In this experiment the distance to the site's neighbours, change in volume per atom and substitution energy of 8 phosphorus-doped crystals that contain germanium were computed with PBE, and GPAW was used for all runs. The table collects the results.

\begin{tabular}{lrrrrr}
\hline
crystal & crystal structure & defect & mean distance to neighbours (Å) & change in volume (\%) & substitution energy (eV) \\
\hline
Si7Ge & P-4m2 & P-doped, −3\% biaxial strain in the (001) plane, cell of 32 atoms & 2.343 & -0.3 & 0.14 \\
Si9Ge & R3m & P-doped, cell of 40 atoms & 2.370 & -0.6 & 0.24 \\
Si5Ge3 & P3m1 & P-doped, −3\% biaxial strain in the (0001) plane, cell of 32 atoms & 2.373 & -0.2 & 0.26 \\
Ti4GeC3 & P-43m & P-doped, cell of 32 atoms & 2.373 & -0.7 & -2.44 \\
Si3Ge & Imm2 & P-doped, cell of 32 atoms & 2.379 & -0.9 & 0.16 \\
Si3Ge2 & C2/m & P-doped, cell of 30 atoms & 2.386 & -0.7 & 0.38 \\
Si5Ge7 & P3m1 & P-doped, cell of 36 atoms & 2.422 & 0.2 & 0.30 \\
Si5GeSn2 & R3m & P-doped, cell of 32 atoms & 2.521 & 0.1 & 0.31 \\
\hline
\end{tabular}

As a rule, where the substitution energy is higher, the distance to the site's neighbours is larger too. The substitution energy of P-doped Si9Ge is higher than that of P-doped Ti4GeC3, 0.24 eV compared with −2.44 eV, and still its distance to the site's neighbours is smaller: 2.370 Å for P-doped Si9Ge, 2.373 Å for P-doped Ti4GeC3. No crystal here exceeds P-doped Si3Ge2 in substitution energy, which reaches 0.38 eV, and none falls below P-doped Ti4GeC3, which comes to −2.44 eV.